## A table of density of states near the Fermi level and Fermi velocity for crystals with the Heusler structure

We calculated the density of states near the Fermi level and Fermi velocity of 8 crystals with the Heusler structure with LDA in Quantum ESPRESSO, and the results are listed below. All calculations start from crystal structures relaxed with PBEsol. Unlike the other columns, the mean atomic mass needs no calculation: it comes straight from the formula.

\begin{tabular}{lrrr}
\hline
crystal & mean atomic mass (u) & DOS within 0.2 eV of the Fermi level (states/eV per atom) & mean Fermi velocity (×10⁵ m/s) \\
\hline
Au2PdSn & 154.77 & 0.5 & 6.9 \\
HfBe2Co & 63.86 & 0.4 & 4.3 \\
MgNi2Sn & 65.10 & 0.5 & 6.7 \\
TiNi2Au & 90.56 & 1.0 & 3.1 \\
FeNi2Sb & 73.75 & 1.2 & 2.4 \\
MgNi2Sb & 65.86 & 0.4 & 6.3 \\
CrBe2Co & 32.24 & 1.0 & 3.1 \\
MnNi2Sb & 73.52 & 0.6 & 4.5 \\
\hline
\end{tabular}

On the whole, crystals with a higher density of states near the Fermi level have a lower Fermi velocity, though not every pair follows this. Not all crystals follow this pattern. The density of states near the Fermi level is higher for Au2PdSn (0.5 states/eV per atom) than for HfBe2Co (0.4 states/eV per atom), whereas the Fermi velocity of Au2PdSn (6.9 ×10⁵ m/s) is higher than that of HfBe2Co (4.3 ×10⁵ m/s). Looking down the Fermi velocity column, the largest value belongs to Au2PdSn (6.9 ×10⁵ m/s) and the smallest to FeNi2Sb (2.4 ×10⁵ m/s).